Maximum shift of a host atom and density of states near the Fermi level in a set of point defects in crystals that contain tellurium

For 14 point defects in crystals that contain tellurium we calculated the maximum shift of a host atom and density of states near the Fermi level with PBE+D3(BJ), using VASP, and the results are collected in the following table.

| crystal | crystal structure | defect | max. shift of a host atom (Å) | DOS within 0.4 eV of the Fermi level (states/eV per atom) |
|---|---|---|---|---|
| Hf2TeSe2S | P3m1 | Se-on-Te antisite, cell of 24 atoms | 0.04 | 0.16 |
| Hf4Te3Se3S2 | P3m1 | Hf vacancy (site 4 of 4), cell of 35 atoms | 0.86 | 0.18 |
| ZrPtTeSe3 | P3m1 | Zr-on-Pt antisite, cell of 24 atoms | 0.22 | 0.29 |
| TaWTeSe3 | P3m1 | Te interstitial, cell of 25 atoms | 2.95 | 0.29 |
| Pt2TeSe2S | Pm | H interstitial, cell of 25 atoms | 0.49 | 0.32 |
| Hf2TeSe3 | P3m1 | Te vacancy, cell of 23 atoms | 0.04 | 0.33 |
| TiMo3Te4S4 | P3m1 | Te-on-S antisite (site 1 of 4), cell of 36 atoms | 0.13 | 0.37 |
| HfTeSe | P3m1 | Hf vacancy (next to 6 Se), cell of 35 atoms | 0.14 | 0.40 |
| ZrTe2 | CdI2 type | Zr interstitial, +1% biaxial strain in the (0001) plane, cell of 28 atoms | 0.15 | 0.41 |
| TaWTeS3 | P3m1 | Te vacancy, cell of 23 atoms | 0.11 | 0.41 |
| Ta2NbTe4Se2 | Cm | Se-on-Ta antisite (6-fold site), cell of 27 atoms | 0.48 | 0.41 |
| Sn2Te2SeS | P3m1 | Sn-on-Te antisite (site 2 of 2), cell of 24 atoms | 0.24 | 0.45 |
| TiTeSe | P-3m1 | Ti vacancy, +1% biaxial strain in the (0001) plane, cell of 23 atoms | 0.19 | 0.62 |
| TiTaTe4 | P-3m1 | Te vacancy (next to 3 Ti), cell of 23 atoms | 0.08 | 0.70 |

The maximum shift of a host atom does not follow the density of states near the Fermi level in any obvious direction for this set.